## Calculated minimum direct gap, mean nearest-neighbour distance and effective hole mass of crystals that contain cadmium

The table that follows gathers 13 crystals that contain cadmium together with their minimum direct gap, mean nearest-neighbour distance and effective hole mass. The values are not measured but calculated, with PBE as implemented in VASP 6.6.1. I should add that these calculations say nothing about whether each of these crystals can actually be made. Some are known only from calculations.

| crystal | structure | minimum direct gap (eV) | mean nearest-neighbour distance (Å) | hole mass (mₑ) |
|---|---|---|---|---|
| CdSn5O6 | Cm | 1.345 | 2.22 | 1.38 |
| MgZn2Cd2O5 | R3m | 0.296 | 2.03 | 0.32 |
| ZnCdSn2O4 | Pm | 0.860 | 2.11 | 1.73 |
| CsCdIF2 | Pmmm | 2.254 | 2.67 | 0.73 |
| Zn3CdS4 | R3m | 1.460 | 2.38 | 0.45 |
| Zn2Cd4Te3Se3 | Cm | 0.461 | 2.63 | 0.16 |
| Sc2CdTe4 | I-4 | 1.675 | 2.82 | 2.49 |
| Cd4Sb6ICl | C2 | 1.085 | 2.81 | 0.59 |
| Zn3Cd4Se7 | Imm2 | 0.602 | 2.56 | 0.20 |
| MgCd3Se4 | Amm2 | 0.885 | 2.64 | 0.25 |
| HfTiCd2O6 | I4/m | 1.455 | 2.06 | 2.49 |
| Mg2Cd3HgTe6 | Cm | 0.776 | 2.84 | 0.21 |
| Cd2TeS | Cm | 0.426 | 2.66 | 0.18 |

For these crystals, mean nearest-neighbour distance and minimum direct gap seem to vary independently of one another. I find CsCdIF2 and MgCd3Se4 almost equal in mean nearest-neighbour distance (2.67 Å and 2.64 Å), yet far apart in minimum direct gap (2.254 eV and 0.885 eV).